**Band gap, effective electron mass and lattice parameter a, crystals with the antifluorite structure**

This table gives 6 crystals with the antifluorite structure with their band gap, effective electron mass and lattice parameter a, calculated in VASP with r2SCAN+D4.

| crystal | band gap (eV) | electron mass (mₑ) | a (Å) |
|---|---|---|---|
| Mg2C | 1.11 | 0.267 | 5.4030 |
| Rb2Se | 2.22 | 0.332 | 8.0268 |
| Rb2Te | 2.31 | 0.316 | 8.5280 |
| Rb2S | 2.38 | 0.358 | 7.7495 |
| K2Se | 2.56 | 0.339 | 7.6595 |
| Li2Se | 3.45 | 0.369 | 5.9602 |

The largest band gap belongs to Li2Se (3.45 eV), the smallest band gap to Mg2C (1.11 eV). Crystals with a larger band gap mostly have a larger effective electron mass, with some exceptions. Rb2Te and Rb2Se go against this: Rb2Te has the larger band gap (2.31 eV against 2.22 eV) but the smaller effective electron mass (0.316 mₑ against 0.332 mₑ).